### Calculated lattice parameter b and lattice parameter a of crystals of space group P2_1/m that contain nitrogen

For this entry we calculated the lattice parameter b and lattice parameter a of 8 crystals of space group P2_1/m that contain nitrogen, using PBEsol as implemented in GPAW 26.7.0.

| crystal | b (Å) | a (Å) |
|---|---|---|
| Ge2SnN4 | 3.20 | 8.29 |
| Si2GeN4 | 2.98 | 7.77 |
| Hf2GeN4 | 3.36 | 7.94 |
| GeSn2N4 | 3.31 | 8.52 |
| HfSi2N4 | 3.06 | 7.86 |
| Zr2TiN3 | 3.15 | 5.44 |
| Ge2SiN4 | 3.04 | 7.91 |
| BaCSNCl | 4.59 | 5.82 |

In this table, the lattice parameter b and the lattice parameter a show no clear relation to each other. For Ge2SnN4 the lattice parameter b is 3.20 Å and the lattice parameter a is 8.29 Å. For Zr2TiN3 the lattice parameter b is almost the same, 3.15 Å, but the lattice parameter a is 5.44 Å.